Calculated values of band gaps across crystals that contain oxygen

For 9 crystals that contain oxygen, we report the band gaps as obtained from calculations with LDA, run in GPAW. The geometries come from an earlier relaxation with PBE and were kept as they were for the present calculations. No calculation is needed for the mean atomic mass, which is obtained from the composition given by the formula.

```
crystal    structure  mean atomic mass (u)  band gap (eV)
AlBiTeO2        I4mm                  79.1           0.00
CuAgO           Cmme                  62.5           0.17
Rb2O            R-3m                  62.3           0.15
Ca2GaAuO4     P4/mmm                  51.4           0.00
Zn2SnO3       Cmc2_1                  49.6           1.88
ScTaO4        Cmc2_1                  48.3           3.32
RhO2          rutile                  45.0           0.00
CdSeO4        Pmn2_1                  42.6           1.79
NbO2          rutile                  41.6           0.00
```

There is no evident connection between the mean atomic mass and the band gap of the crystals listed here. Band gaps calculated with LDA are usually smaller than measured ones.